# Computed net spin moments per atom for crystals that contain manganese

For this numerical experiment the net spin moments per atom of 18 crystals that contain manganese were calculated with LDA, using FLEUR, and the results are collected in the following table. The geometries entering the calculations had been obtained earlier by relaxation with PBE. Unlike the other columns, the mean atomic mass was not calculated but derived from the formula of each crystal.

| crystal | structure | net moment per atom (μB) | mean atomic mass (u) |
|---|---|---|---|
| MnFeAs | P-62m | 1.43 | 61.9 |
| Mn6ZnHgCN | P4mm | 1.31 | 62.2 |
| VMnO4 | Cmmm | 0.51 | 28.3 |
| MnGa4 | Im-3m | 0.00 | 66.8 |
| Mn2CdFe4Pb | R-3m | 1.71 | 81.6 |
| MnFeNi5Pt | Amm2 | 1.18 | 74.9 |
| MnFe2Pt3 | P2/m | 1.71 | 125.3 |
| MnFe2Ni3 | P2/m | 1.61 | 57.1 |
| MnNi6Pd | P4/mmm | 0.81 | 64.2 |
| V4Mn3PbO12 | Im-3 | 0.92 | 38.4 |
| CaMnO2 | C2/m | 0.00 | 31.8 |
| MnNi9Pt2 | Cmmm | 0.72 | 81.1 |
| NbMnRu2 | Heusler | 1.00 | 87.5 |
| Mn6InSn | P-6m2 | 1.07 | 70.4 |
| Mn2FePt9 | P4/mmm | 1.07 | 160.1 |
| Mn6AlBSb | P-6 | 1.00 | 54.4 |
| HfMnIn2Si2 | P-3m1 | 0.47 | 86.5 |
| MnTe | NiAs type | 0.00 | 91.3 |

The comparison of Mn2CdFe4Pb with MnNi9Pt2 shows that a similar mean atomic mass (81.6 u and 81.1 u) can go along with a distinctly different net spin moment per atom (1.71 μB and 0.72 μB). The values of mean atomic mass give no useful indication of the net spin moment per atom within this set of crystals. If only the 6 crystals that contain iron are considered, the average net spin moment per atom is 1.45 μB, whereas the other crystals give an average of 0.65 μB. Whether every one of these crystals can be made is not something these calculations reveal, and some of them exist only on paper.